**Results for silver interstitials: maximum shift of a host atom and defect formation energy**

Each of the 6 silver interstitials below was calculated with r2SCAN in the unnamed code, and the table gives the resulting maximum shift of a host atom and defect formation energy.

```
crystal	crystal structure	defect	max. shift of a host atom (Å)	defect formation energy (eV)
ZnN6	C2	Ag interstitial, cell of 29 atoms	0.52	2.829
BaSi2	P4_332	Ag interstitial, cell of 49 atoms	1.79	2.487
ScAgGe	P-62m	Ag interstitial, cell of 28 atoms	1.27	3.607
AgSnBi	R-3m	Ag interstitial, cell of 25 atoms	2.18	0.368
NaLiAg2Cl4	Pmm2	Ag interstitial, cell of 33 atoms	0.99	2.445
SiC	P6_3mc	Ag interstitial, cell of 73 atoms	0.19	11.290
```

Sorting by defect formation energy roughly sorts by maximum shift of a host atom as well, but in the opposite direction. This does not hold for the Ag interstitial in BaSi2 against the Ag interstitial in NaLiAg2Cl4. With 2.487 eV its defect formation energy is higher than the 2.445 eV of the Ag interstitial in NaLiAg2Cl4, but its maximum shift of a host atom is larger: 1.79 Å compared with 0.99 Å. For the Ag interstitial in BaSi2 the defect formation energy is 2.487 eV and the maximum shift of a host atom 1.79 Å. For the Ag interstitial in NaLiAg2Cl4 the defect formation energy is about the same, 2.445 eV, but the maximum shift of a host atom is 0.99 Å.